# Crystals that contain oxygen compared by mean nearest-neighbour distance, formation energy, band gap and density

Each row of the table belongs to one of 11 crystals that contain oxygen and shows its mean nearest-neighbour distance, formation energy, band gap and density, as the unnamed code calculates them with PBE+D3(BJ).

| crystal | structure | mean nearest-neighbour distance (Å) | formation energy (eV/atom) | band gap (eV) | density (g/cm³) |
|---|---|---|---|---|---|
| HfO2 | Pca2_1 | 2.0675 | -3.51 | 4.4 | 10.384 |
| ZrHf3O8 | I-42m | 2.0694 | -3.48 | 4.5 | 9.319 |
| CdSnO3 | R-3 | 2.1014 | -1.49 | 1.1 | 7.003 |
| ZnCdSn2O6 | R3 | 2.0714 | -1.52 | 1.2 | 6.854 |
| VWMo2O8 | Cm | 1.9999 | -1.94 | 0.0 | 6.854 |
| AlBiO3 | R-3 | 1.9482 | -2.11 | 2.9 | 6.769 |
| CdSn3O4 | Pmm2 | 2.1976 | -1.19 | 0.0 | 6.439 |
| LiNb2O5 | Pmmn | 1.9129 | -2.48 | 0.0 | 4.611 |
| TiO2 | P4_2/mnm | 1.9512 | -3.05 | 1.9 | 4.228 |
| MgTiO3 | P4mm | 1.8795 | -2.76 | 2.9 | 3.200 |
| Cr2S3O3 | Cmm2 | 1.8314 | -0.80 | 0.0 | 2.081 |

The density ranges from 2.081 g/cm³ for Cr2S3O3 to 10.384 g/cm³ for HfO2. Crystals with a higher density mostly have a larger mean nearest-neighbour distance as well. Compare HfO2 with CdSn3O4: the density is 10.384 g/cm³ for HfO2 and 6.439 g/cm³ for CdSn3O4, while the mean nearest-neighbour distance is 2.0675 Å and 2.1976 Å. So the crystal with the higher density here has the smaller mean nearest-neighbour distance.